Band gap and energy above the bulk calculated for single layers that contain iodine

The following table summarizes the band gap and energy above the bulk of 9 single layers that contain iodine, as calculated with GPAW at the PBE+D3(BJ) level.

```
crystal	band gap (eV)	energy above the bulk (J/m²)
LaI2	0.00	0.34
IrAsI	0.00	0.81
PdPtAsI	0.00	0.77
MoAsI	0.30	1.02
CdGeI6	0.34	0.20
NbI2O	0.80	0.29
LiAuI4	0.83	0.29
AgI	2.03	0.31
AsI3	2.23	0.21
```

Of all entries, MoAsI shows the highest energy above the bulk (1.02 J/m²) and CdGeI6 the lowest (0.20 J/m²). In most cases, the band gap is smaller where the energy above the bulk is higher. An exception is found for AgI and CdGeI6. The energy above the bulk of AgI is higher (0.31 J/m² against 0.20 J/m²), yet its band gap is larger (2.03 eV against 0.34 eV).